Computed density and volume per atom, crystals of space group P-3m1

The table lists density and volume per atom for 12 crystals of space group P-3m1, calculated with PET-OMAD-S in UPET. The atomic mass column is taken from the formula and was not calculated.

| crystal | density (g/cm³) | mean atomic mass (u) | volume per atom (Å³) |
|---|---|---|---|
| HfW2N3 | 15.6 | 98.0 | 10.403 |
| Hf2CN | 13.4 | 95.7 | 11.857 |
| Hf5NbN6 | 13.2 | 89.1 | 11.228 |
| Ru2SiGe | 9.8 | 75.7 | 12.889 |
| InCu3 | 8.8 | 76.4 | 14.370 |
| Lu2ScGa9 | 8.1 | 85.2 | 17.396 |
| Cd3Te2Se | 7.3 | 111.9 | 25.410 |
| In6Sb5P | 7.0 | 110.7 | 26.155 |
| BaMg2Bi2 | 6.0 | 120.8 | 33.385 |
| Ti3Nb3Al2C4 | 5.6 | 43.7 | 12.845 |
| La2S3 | 4.8 | 74.8 | 26.088 |
| Al2PdSi2 | 4.3 | 43.3 | 16.771 |

In most cases a higher density comes with a smaller volume per atom. Lu2ScGa9 and Ti3Nb3Al2C4 run against this: Lu2ScGa9 has the higher density (8.1 g/cm³ against 5.6 g/cm³), yet its volume per atom is larger, 17.396 Å³ against 12.845 Å³. The higher density of Lu2ScGa9 comes entirely from heavier atoms (85.2 u on average, against 43.7 u for Ti3Nb3Al2C4). Its volume per atom is larger, which works the other way but not by enough. The density ranges from 4.3 g/cm³ for Al2PdSi2 to 15.6 g/cm³ for HfW2N3. Crystals that contain hafnium, 3 in all, show a mean density of 14.1 g/cm³. For the others the mean is 6.9 g/cm³.